**Results for crystals of space group Cmme: volume per atom and density**

For 15 crystals of space group Cmme, volume per atom and density were calculated with PBEsol in Quantum ESPRESSO 7.5. The table sums up what came out. The average atomic mass needs no calculation of this kind, since the formula fixes it.

| crystal | volume per atom (Å³) | mean atomic mass (u) | density (g/cm³) |
|---|---|---|---|
| NbReW | 15.81 | 154.3 | 16.212 |
| WMo | 15.49 | 139.9 | 14.997 |
| NbW | 16.45 | 138.4 | 13.968 |
| TaWSi4 | 13.84 | 79.5 | 9.538 |
| InAuO | 19.59 | 109.3 | 9.262 |
| TlCuO | 18.72 | 94.6 | 8.396 |
| WMoSi4 | 13.32 | 65.4 | 8.150 |
| InAgO | 17.86 | 79.6 | 7.397 |
| InAg3O2 | 17.93 | 78.4 | 7.261 |
| InCuO | 16.78 | 64.8 | 6.410 |
| InCu3O2 | 14.72 | 56.2 | 6.344 |
| YSc2InN4 | 12.33 | 43.7 | 5.885 |
| Li3InO2 | 13.74 | 27.9 | 3.377 |
| Mg3SbP | 24.30 | 45.1 | 3.084 |
| Mg3AsP | 22.38 | 35.8 | 2.654 |

The density is highest for NbReW, at 16.212 g/cm³, and lowest for Mg3AsP, at 2.654 g/cm³. Sorting by density mostly sorts by mean atomic mass as well: crystals with a higher density generally show a higher mean atomic mass. The trend breaks for TaWSi4 and TlCuO. With 9.538 g/cm³ against 8.396 g/cm³, the density of TaWSi4 is higher, while its mean atomic mass of 79.5 u is lower than the 94.6 u of TlCuO. TlCuO has the heavier atoms, yet it is the less dense of the two. The reason is that its atoms take up more room, 18.72 Å³ per atom against 13.84 Å³ for TaWSi4.